Sheets that contain selenium and their calculated energy above the bulk and layer spacing

Calculations with SevenNet-0+D3(BJ) in SevenNet 0.13.0 supply the energy above the bulk and layer spacing of 17 sheets that contain selenium, and these values make up the table below.

\begin{tabular}{lrrr}
\hline
crystal & form & energy above the bulk (J/m²) & layer spacing (Å) \\
\hline
MoSe2 & 3 layers & 0.54 & 6.41 \\
Bi2Te2Se & 2 layers & 0.39 & 10.00 \\
Hf4Se3S5 & 2 layers & 0.43 & 5.86 \\
WSe2 & 2 layers & 0.57 & 6.42 \\
MoTeSe & 2 layers & 0.58 & 6.75 \\
In6Se5S & 2 layers & 0.29 & 8.45 \\
SnSeS & 2 layers & 0.33 & 5.68 \\
BiSbSe3 & 2 layers & 0.41 & 9.44 \\
Mo4Se5S3 & 2 layers & 0.49 & 6.26 \\
GeAsSe & 2 layers & 0.35 & 5.91 \\
As2Se3 & 3 layers & 0.45 & 4.86 \\
Sb4Te3Se3 & 2 layers & 0.49 & 9.67 \\
Bi2Sb2Te3Se3 & 2 layers & 0.46 & 9.77 \\
GaSe & 3 layers & 0.32 & 8.05 \\
Ga2In2SeS3 & 2 layers & 0.30 & 8.08 \\
HgSnSe2 & 2 layers & 0.41 & 7.95 \\
CdPSe3 & 2 layers & 0.33 & 6.41 \\
\hline
\end{tabular}

For these crystals, knowing the layer spacing tells us little about the energy above the bulk. Averaged over the 3 crystals that contain molybdenum, the energy above the bulk is 0.54 J/m². For the remaining crystals the mean is 0.40 J/m². Although the layer spacing of WSe2, 6.42 Å, is close to that of CdPSe3, 6.41 Å, their energies above the bulk differ clearly: 0.57 J/m² against 0.33 J/m².